Calculated net spin moment per atom and Fermi velocity of crystals of space group P4/mmm

Each row of the table is one of 8 crystals of space group P4/mmm. The net spin moment per atom and Fermi velocity are given for each. The calculations used PBEsol and were run in VASP 6.6.1.

```
crystal  net moment per atom (μB)  mean Fermi velocity (×10⁵ m/s)
CaMnPBr                     1.212                             3.3
Zn2FeW                      0.653                             4.7
HfCrCN                      0.535                             3.8
RbVO2                       0.500                             1.5
CoMo3                       0.438                             3.5
Ta2FeRu                     0.340                             3.8
In2CoNi                     0.178                             5.0
TaVCo2                      0.173                             2.5
```

Look at the Fermi velocity and net spin moment per atom columns side by side. No clear trend appears in this set. In this set, CaMnPBr has the largest net spin moment per atom: 1.212 μB. TaVCo2 lies at the other end, with 0.173 μB.